### Computed bulk modulus, Poisson's ratio and shear modulus of crystals of space group R3m that contain sulfur

We calculated the bulk modulus, Poisson's ratio and shear modulus of 8 crystals of space group R3m that contain sulfur. The method was PET-OMAD-S, and the program was UPET 0.3.1. The results fill the table below.

```
crystal      bulk modulus (GPa)  Poisson's ratio  shear modulus (GPa)
ScNbCS                   157.54            0.246                 96.4
Ga2CS                     91.20            0.241                 57.1
MgAlIn3CdS8               72.03            0.345                 24.9
ZnPbSeS                   66.33            0.365                 19.7
ZnGa4As4S                 64.92            0.263                 36.5
BeCdSeS                   64.30            0.317                 26.8
BeHg3SeS3                 58.54            0.384                 14.7
Mg3Cd2Se2S3               53.01            0.371                 15.0
```

At the top for bulk modulus stands ScNbCS, with 157.54 GPa. At the bottom stands Mg3Cd2Se2S3, with 53.01 GPa. There is a clear trend. A higher bulk modulus tends to come with a higher shear modulus. A few crystals may break it. The tendency does not hold for MgAlIn3CdS8 and ZnGa4As4S. With 72.03 GPa against 64.92 GPa, MgAlIn3CdS8 has the higher bulk modulus, but with 24.9 GPa against 36.5 GPa, its shear modulus is lower. A further case involves ZnPbSeS and BeCdSeS. With a bulk modulus of 66.33 GPa, ZnPbSeS is ahead of BeCdSeS, which has 64.30 GPa. But the shear modulus of ZnPbSeS comes to 19.7 GPa, and that of BeCdSeS to 26.8 GPa. So the shear modulus of ZnPbSeS is lower. Group the crystals by whether they contain selenium. The 4 that do have a mean bulk modulus of 60.55 GPa. The others have 96.42 GPa.